Calculated values of lattice thermal conductivity at 300 K and minimum direct gap for 13 crystals that contain caesium are collected in the table. The calculations used r2SCAN in VASP.

| crystal | lattice thermal conductivity at 300 K (W/(m K)) | minimum direct gap (eV) |
|---|---|---|
| CsCd4P3 (P4/mmm) | 1.21 | 0.77 |
| Cs2Mg2SbP (P4mm) | 1.68 | 1.37 |
| CsLaSe2 (R-3m) | 2.10 | 2.83 |
| CsCdP (P4/nmm) | 2.14 | 0.73 |
| CsMgSb (P4/nmm) | 2.21 | 1.23 |
| CsZnSb (P-6m2) | 2.38 | 0.86 |
| CsYSe2 (R-3m) | 2.76 | 2.93 |
| CsScSe2 (R-3m) | 2.81 | 2.41 |
| CsZnAs (P-6m2) | 3.11 | 0.81 |
| CsMg4P3 (P4/mmm) | 3.52 | 1.86 |
| CsAlC2O6 (R-3) | 3.71 | 5.46 |
| CsZnP (P-6m2) | 4.35 | 1.20 |
| CsBe4P3 (P4/mmm) | 9.72 | 1.21 |

In this table the minimum direct gap and the lattice thermal conductivity at 300 K show no clear relation. The lattice thermal conductivity at 300 K is highest for CsBe4P3 (9.72 W/(m K)) and lowest for CsCd4P3 (1.21 W/(m K)).